**Transverse speed of sound, bulk modulus and density across crystals of three elements**

This table holds transverse speed of sound, bulk modulus and density for 13 crystals of three elements, all calculated in GPAW at the PBEsol level.

```
crystal   structure  transverse speed of sound (km/s)  bulk modulus (GPa)  density (g/cm³)
TiNbRu2      P4/mmm                             3.074              245.02             9.65
Mn2FeCo     Heusler                             3.484              239.22             8.52
ZrGeC2         P3m1                             3.138              151.03             5.53
TiAl5Rh      P4/mmm                             4.006              121.64             4.25
AlGa4As5        I-4                             2.896               71.10             4.91
Si2Ge3Sn       P3m1                             3.070               68.57             4.59
Ca4P2O       I4/mmm                             4.181               66.26             2.66
InCuPb2      P4/mmm                             0.948               57.70            10.31
Hg2TeS         P3m1                             1.270               47.75             7.78
Pb4Te3Se     P4/mmm                             1.827               46.92             8.36
Ca3SbCl3      Pm-3m                             2.823               35.50             2.84
KMgSb        P4/nmm                             2.165               24.91             3.30
RbKS         P4/nmm                             1.750               18.27             2.67
```

In most pairs of crystals, the one with the higher bulk modulus also has the higher transverse speed of sound. TiNbRu2 and Ca4P2O break the pattern. Bulk modulus: 245.02 GPa for TiNbRu2, 66.26 GPa for Ca4P2O. Transverse speed of sound: 3.074 km/s for TiNbRu2, 4.181 km/s for Ca4P2O, so the transverse speed of sound of TiNbRu2 is lower. Likewise, InCuPb2 does not follow the tendency when set against KMgSb. Its bulk modulus is higher (57.70 GPa compared with 24.91 GPa), and still its transverse speed of sound is lower (0.948 km/s compared with 2.165 km/s). Of all entries, TiNbRu2 shows the highest bulk modulus (245.02 GPa) and RbKS the lowest (18.27 GPa).